Comparison of change in volume per atom and substitution energy across iron-doped crystals

Each row gives the calculated change in volume per atom and substitution energy for one of 10 iron-doped crystals. The calculations used LDA, run in the unnamed plane-wave code.

| crystal | crystal structure | defect | change in volume (%) | substitution energy (eV) |
|---|---|---|---|---|
| Sr3CdIrO6 | R-3c | Fe-doped, cell of 44 atoms | -1.1 | -1.6 |
| MnZnS2 | P4/mmm | Fe-doped, cell of 32 atoms | -0.6 | 0.5 |
| Ru3OsB8 | Amm2 | Fe-doped, cell of 36 atoms | -1.2 | 0.0 |
| NiPtSi2 | Pmn2_1 | Fe-doped, cell of 32 atoms | -0.3 | -0.3 |
| SiC | P6_3mc | Fe-doped, cell of 32 atoms | 0.0 | 3.5 |
| CoO | R-3m | Fe-doped, cell of 28 atoms | 0.4 | -0.7 |
| CdPbTe2 | R-3m | Fe-doped, cell of 28 atoms | -3.4 | 2.1 |
| CoNi3Si8 | P4/mmm | Fe-doped, cell of 48 atoms | -0.5 | -0.9 |
| CoPdIr2Si8 | Cmmm | Fe-doped, cell of 24 atoms | -2.5 | 0.4 |
| Rh | fcc | Fe-doped, cell of 27 atoms | -0.6 | -0.1 |

Of all entries, Fe-doped SiC has the highest substitution energy, at 3.5 eV. Fe-doped Sr3CdIrO6 has the lowest, at -1.6 eV. The data give no clear trend of change in volume per atom with substitution energy.